## Films that contain oxygen: electron affinity and minimum direct gap

The following data cover 8 films that contain oxygen. Their electron affinity and minimum direct gap were calculated with revPBE, using SIESTA. The structures used had previously been relaxed with PBE.

| crystal | crystal structure | film | electron affinity (eV) | minimum direct gap (eV) |
|---|---|---|---|---|
| YVO4(001) | I4_1/a | 8.5 Å | 4.352 | 2.66 |
| HfGeO4(001) | I4_1/a | 5.3 Å | 3.893 | 3.54 |
| ZrO2(100) | Pca2_1 | 5.3 Å | 3.124 | 3.76 |
| Mg2CdO3(010) | Immm | 9.0 Å | 2.854 | 1.86 |
| NaBiO2(001) | C2/c | 9.6 Å | 2.313 | 1.95 |
| ScAlMgO4(11-20) | R3m | 4.9 Å | 1.568 | 3.58 |
| La2O3(0001) | P-3m1 | 6.2 Å | 1.218 | 4.14 |
| Cs2CuAgO2(010) | C2/m | 8.9 Å | 1.005 | 1.09 |

Of the crystals listed, YVO4(001) has the largest electron affinity (4.352 eV) and Cs2CuAgO2(010) the smallest electron affinity (1.005 eV). Within this set of crystals, the minimum direct gap cannot be read off from the electron affinity.